Listed here are the density and elastic constant C13 of 8 crystals that contain iodine, each value calculated with PBE in VASP 6.6.1.

| crystal | density (g/cm³) | C13 (GPa) |
|---|---|---|
| K2IBr (P4/mmm) | 3.195 | 3.37 |
| CsTlI2 (P4/mmm) | 5.479 | 6.01 |
| Li2HgI4 (P-42m) | 4.457 | 9.05 |
| AgIO3 (P6_3) | 5.222 | 12.11 |
| CsHgIBr2 (P4/mmm) | 5.218 | 13.53 |
| Pb2SbI (P3m1) | 6.525 | 14.03 |
| CuI (wurtzite) | 5.623 | 24.04 |
| Li6IClO2 (P4/mmm) | 2.997 | 31.79 |

In these data the density shows no clear dependence on the elastic constant C13. No crystal here has an elastic constant C13 above that of Li6IClO2 (31.79 GPa) or below that of K2IBr (3.37 GPa).